# Extinction coefficient at 589 nm and density across crystals of three elements

I ran r2SCAN calculations in VASP 6.6.1 for 9 crystals of three elements. The table gives their extinction coefficient at 589 nm and density.

\begin{tabular}{lrr}
\hline
crystal & extinction coefficient at 589 nm & density (g/cm³) \\
\hline
NiIrGe2 (P2\_1/c) & 2.72 & 11.4 \\
MnNi6Sn (P4/mmm) & 3.88 & 9.2 \\
VAuO3 (R-3) & 1.49 & 8.1 \\
Ag4TeS5 (I4/m) & 1.49 & 6.2 \\
TlSbF8 (Amm2) & 0.00 & 5.8 \\
SrVO3 (cubic perovskite) & 0.06 & 5.4 \\
ScGa3N4 (P-43m) & 0.00 & 5.3 \\
AlCuSe2 (R3m) & 0.45 & 4.7 \\
SiGeO4 (I-4) & 0.00 & 3.0 \\
\hline
\end{tabular}

Crystals with a higher extinction coefficient at 589 nm mostly have a higher density as well. It is a tendency, not a strict rule. AlCuSe2 is one case that doesn't fit. Its extinction coefficient at 589 nm of 0.45 is higher than the 0.00 of TlSbF8. Its density of 4.7 g/cm³ is lower than the 5.8 g/cm³ of TlSbF8.